### Computed maximum atomic spin moment and defect formation energy across point defects in crystals that contain silver

The table below lists maximum atomic spin moment and defect formation energy for 12 point defects in crystals that contain silver, all calculated with PBE in Quantum ESPRESSO 7.5.

```
crystal,crystal structure,defect,max. spin moment of an atom (μB),defect formation energy (eV)
Li3Be4AgP4,I4mm,"P vacancy (site 1 of 3), cell of 23 atoms",0.037,2.2
GaInAg2S4,I-4,"Ag vacancy (site 2 of 2), cell of 31 atoms",0.040,1.1
Cs5AgSe3,P-62m,"Cs vacancy (3-fold site), cell of 26 atoms",0.059,1.7
InAgO2,R-3m,"Ag vacancy, cell of 27 atoms",0.077,1.4
NaAgCl2,P2/m,"Na vacancy (site 2 of 2), cell of 23 atoms",0.107,3.5
Li2Al3AgO6,C2/m,"Li-on-Al antisite (site 1 of 2), cell of 36 atoms",0.283,4.4
GaAgO2,P6_3/mmc,"Ga vacancy, cell of 31 atoms",0.335,7.9
Na2CuAgO4,Amm2,"Ag vacancy, +0.5% biaxial strain in the (100) plane, cell of 31 atoms",0.487,3.4
LaAgO2,R-3m,"O interstitial, cell of 29 atoms",0.727,0.8
VAlAg2O4,P-3m1,"O interstitial, cell of 33 atoms",1.076,0.0
Cs2CrAgCl6,P-3m1,"Cl vacancy, cell of 29 atoms",3.307,2.1
FeAgMo2O8,P2,"O vacancy (site 1 of 4), cell of 23 atoms",3.378,2.8
```

The highest defect formation energy in the table belongs to the Ga vacancy in GaAgO2 at 7.9 eV, and the lowest to the O interstitial in VAlAg2O4 at 0.0 eV. Comparing maximum atomic spin moment with defect formation energy across the table, I don't see a clear pattern.

Energies refer to neutral defects, with atoms exchanged with the pure elements.